Crystals of three elements, Young's modulus, Debye temperature and birefringence from calculation

The table lists the Young's modulus, Debye temperature and birefringence of 9 crystals of three elements, calculated with PBE in VASP 6.6.1.

| crystal | structure | Young's modulus (GPa) | elastic Debye temperature (K) | birefringence, extraordinary less ordinary index |
|---|---|---|---|---|
| GaAlN2 | P3m1 | 279.2 | 726.96 | 0.038 |
| MgZn3O4 | Pm-3m | 193.4 | 548.16 | 0.000 |
| Ca4S3O | Pm-3m | 106.8 | 483.42 | 0.000 |
| RbTaO3 | P4mm | 156.5 | 402.63 | -0.197 |
| Sr3CdF8 | Pm-3m | 72.0 | 322.71 | 0.000 |
| CsCaF3 | cubic perovskite | 67.3 | 322.16 | 0.000 |
| TiPtGe | half-Heusler | 157.3 | 314.40 | 0.000 |
| BaMgS2 | R-3m | 60.5 | 282.65 | 0.057 |
| Na2BrCl | P4/mmm | 31.9 | 246.95 | -0.003 |

The Young's modulus of GaAlN2, 279.2 GPa, is the maximum of the set. The minimum, 31.9 GPa, belongs to Na2BrCl. A higher Debye temperature is mostly accompanied by a higher Young's modulus. Ca4S3O deviates from this trend: its Debye temperature (483.42 K) exceeds that of TiPtGe (314.40 K), yet its Young's modulus (106.8 GPa) is lower than that of TiPtGe (157.3 GPa).